Calculated mean nearest-neighbour distance, density, longitudinal speed of sound and Poisson's ratio of crystals that contain germanium

Calculations with SevenNet-0 in SevenNet gave the mean nearest-neighbour distance, density, longitudinal speed of sound and Poisson's ratio shown here for 12 crystals that contain germanium.

```
crystal       structure  mean nearest-neighbour distance (Å)  density (g/cm³)  longitudinal speed of sound (km/s)  Poisson's ratio
SiGeO4             Cmmm                                1.823            5.142                               9.381             0.24
ZrSiGeSnO8           Pm                                1.919            5.596                               7.842             0.30
SiGeSn2O8          Immm                                1.884            6.036                               7.695             0.29
HfGeO4             P2_1                                1.779            3.404                               6.077             0.41
NbW4MoSi8Ge4       Amm2                                2.631            9.142                               5.388             0.36
Ca6Ge2SO          Fm-3m                                2.625            2.899                               5.141             0.28
HfCo2Si4Ge           Pm                                2.335            6.688                               5.040             0.37
La2NbCrGe6        P-3m1                                2.671            7.073                               4.409             0.33
NiRuGe2            P2_1                                2.408            9.065                               4.087             0.45
Ru2SiGe            P2_1                                2.386            8.935                               3.987             0.34
Th2SiGeTe2       P4/mmm                                3.083            8.373                               3.647             0.32
Hf3Fe3Ge2Pb       P-62m                                2.569           11.779                               3.625             0.33
```

Of all entries, SiGeO4 has the highest longitudinal speed of sound, 9.381 km/s, and Hf3Fe3Ge2Pb the lowest longitudinal speed of sound, 3.625 km/s. A higher density mostly goes with a lower longitudinal speed of sound in this set. Against the trend, ZrSiGeSnO8, although its density (5.596 g/cm³) is higher than that of Ca6Ge2SO (2.899 g/cm³), has a longitudinal speed of sound of 7.842 km/s, which is higher than the 5.141 km/s of Ca6Ge2SO. Averaged over the 5 crystals that contain oxygen, the longitudinal speed of sound is 7.227 km/s. Over the others it is 4.312 km/s.